### Data set of work function and density of states near the Fermi level for films with (110) faces

For 11 films with (110) faces, the table reports the work function and density of states near the Fermi level. These are calculated values: VASP 6.6.1 was used with r2SCAN throughout. Structural relaxation was done beforehand with PBEsol, and the values here were calculated on those structures.

\begin{tabular}{lrrrr}
\hline
crystal & crystal structure & film & work function (eV) & DOS within 0.2 eV of the Fermi level (states/eV per atom) \\
\hline
V(110) & bcc & 8.4 Å & 4.94 & 1.464 \\
PtRu2(110) & C2/m & 7.8 Å & 4.63 & 1.370 \\
VIr(110) & – & 8 Å, Ir at the surface & 4.87 & 1.247 \\
TiAg(110) & P4/nmm & 4.1 Å & 3.86 & 1.197 \\
Ni(110) & fcc & 7.3 Å & 4.17 & 1.025 \\
ScAl(110) & CsCl type & 7.1 Å & 4.02 & 0.908 \\
CaLaCd2(110) & Heusler & 5.4 Å & 3.26 & 0.679 \\
TiNbSi4(110) & F222 & 6.2 Å & 4.21 & 0.573 \\
ScS(110) & rock salt & 7.3 Å & 3.07 & 0.506 \\
AlInPt(110) & – & 8 Å, In at the surface & 4.38 & 0.433 \\
HfTi2N3(110) & I4/mmm & 6.5 Å & 2.44 & 0.354 \\
\hline
\end{tabular}

Of all crystals in the table, V(110) has the highest density of states near the Fermi level (1.464 states/eV per atom) and HfTi2N3(110) the lowest (0.354 states/eV per atom). Crystals with a larger work function mostly have a higher density of states near the Fermi level as well, though not in every case. Not every pair follows the trend. AlInPt(110), whose work function is larger than that of TiAg(110) (4.38 eV versus 3.86 eV), has a density of states near the Fermi level of 0.433 states/eV per atom, which is lower than the 1.197 states/eV per atom found for TiAg(110).